### Crystals with the cubic perovskite structure: band gaps

For a first look at crystals with the cubic perovskite structure, the table shows the band gaps of 8 of them, as calculated with LDA in Elk. The crystal structures themselves come from an earlier relaxation with PBEsol, a separate method. The mean atomic mass only depends on which atoms are in the formula, so it is not part of the calculated results.

| crystal | band gap (eV) | mean atomic mass (u) |
|---|---|---|
| CaZrO3 | 3.229 | 35.86 |
| BaLiF3 | 6.603 | 40.25 |
| SrZrO3 | 3.250 | 45.37 |
| BaLiCl3 | 4.047 | 50.12 |
| BaZrO3 | 3.135 | 55.31 |
| CsMoF3 | 0.000 | 57.17 |
| SnPbO3 | 1.258 | 74.78 |
| CsGeI3 | 0.355 | 117.25 |

Of all the crystals in the table, BaLiF3 has the largest band gap, 6.603 eV, and CsMoF3 has the smallest, 0.000 eV. As a general tendency, the mean atomic mass is lower where the band gap is larger. BaLiCl3 and CaZrO3 go against this. With 4.047 eV, BaLiCl3 has the larger band gap (for CaZrO3 it is 3.229 eV), but the mean atomic mass of BaLiCl3, 50.12 u, is higher than that of CaZrO3, 35.86 u. For CaZrO3 3.229 eV, SrZrO3 3.250 eV, BaZrO3 3.135 eV, where one element moves down its group and the rest stays the same, the band gap does not follow a single direction. We can split the table into two groups: 3 crystals that contain barium, with a mean band gap of 4.595 eV, and the rest, with a mean of 1.618 eV.